Summary of computed band gaps for crystals of space group Cmcm

We calculated the band gaps of 15 crystals of space group Cmcm with LDA as implemented in GPAW, and the values are collected in the table. Structural relaxation had been carried out beforehand with PBEsol, and those structures were used without change. The values of mean atomic mass were taken from the formulas and were not part of the computed results. As is usual for LDA, the calculated band gaps were expected to be smaller than measured ones.

```
crystal  mean atomic mass (u)  band gap (eV)
BaSi                       83            0.0
AlCoRu                     62            0.0
CeAl2Ni                    63            0.0
PbSe                      143            0.0
Al6Fe                      31            0.0
ZrPt                      143            0.0
PbTe                      167            0.0
CuAgS                      68            0.2
InI                       121            0.9
MgTeO4                     36            1.4
Na2SnO3                    35            1.9
MgSeO4                     28            2.9
CdSO4                      35            3.1
MgSO4                      20            5.5
CaSO4                      23            6.0
```

Moving down the group gave a continuous decrease in the band gap (MgSO4 5.5 eV, MgSeO4 2.9 eV, MgTeO4 1.4 eV). On the whole, the band gap and the mean atomic mass moved in opposite directions: crystals whose band gap was larger mostly had a lower mean atomic mass. An exception was InI, whose band gap of 0.9 eV exceeded the 0.0 eV of Al6Fe, while its mean atomic mass of 121 u was higher than the 31 u of Al6Fe.